For 6 antimony-doped crystals we calculated density of states near the Fermi level and substitution energy with LDA, using GPAW, and collected the results in the table.

| crystal | crystal structure | defect | DOS within 0.4 eV of the Fermi level (states/eV per atom) | substitution energy (eV) |
|---|---|---|---|---|
| ZrTiW2Si4 | Pmm2 | Sb-doped, cell of 32 atoms | 0.6 | 0.94 |
| InIrBi | half-Heusler | Sb-doped, cell of 24 atoms | 0.5 | -0.47 |
| Co3NiSi8 | Pm-3m | Sb-doped, cell of 24 atoms | 0.2 | 1.72 |
| WSiGe | Cmmm | Sb-doped, cell of 36 atoms | 0.2 | 1.96 |
| Ge3C | R3m | Sb-doped, cell of 28 atoms | 0.2 | 0.56 |
| Si5Sn3 | R3m | Sb-doped, +1.6% biaxial strain in the (0001) plane, cell of 32 atoms | 0.1 | 0.16 |

In this table, the density of states near the Fermi level and the substitution energy are not related in any clear way. We treat the defects as neutral, with energies for atoms exchanged with the pure elements.